Here we collect the densities of states near the Fermi level of 14 crystals that contain cobalt. The values come from calculations with r2SCAN+SOC, run in VASP. A separate relaxation with r2SCAN gave the crystal structures used here. The formula alone gives the mean atomic mass. No calculation is needed for it.

```
crystal,DOS within 0.2 eV of the Fermi level (states/eV per atom),mean atomic mass (u)
CoAg3 (Cu3Au type),0.30,95.64
CoNi2Mo2Si4 (P3m1),0.43,53.40
ZrCo2Si2 (I4/mmm),0.44,53.05
VCo3 (Cu3Au type),0.66,56.94
VCo (CsCl type),0.51,54.94
Al4GaCo5 (P4/mmm),0.45,47.23
MnCoIrGe (F-43m),0.25,94.68
Fe2CoSi (F-43m),0.52,49.68
TiCo2Si2 (I4/mmm),0.49,44.38
CoPtSi (half-Heusler),0.45,94.03
FeCo (CsCl type),0.37,57.39
Al3Co2 (P-3m1),0.76,39.76
MnCoPtGe (F-43m),0.20,95.40
CoSi (CsCl type),0.52,43.51
```

Of all crystals here, Al3Co2 has the highest density of states near the Fermi level, with 0.76 states/eV per atom. At the other end is MnCoPtGe, with 0.20 states/eV per atom. Crystals with a higher mean atomic mass mostly have a lower density of states near the Fermi level.

VCo3 and Al4GaCo5 go against this trend. VCo3 has the higher mean atomic mass of the two, 56.94 u against 47.23 u. Yet its density of states near the Fermi level is higher: 0.66 states/eV per atom against 0.45 states/eV per atom. The mean atomic mass of CoPtSi (94.03 u) is close to that of MnCoPtGe (95.40 u). The density of states near the Fermi level is not. It is 0.45 states/eV per atom for CoPtSi and 0.20 states/eV per atom for MnCoPtGe.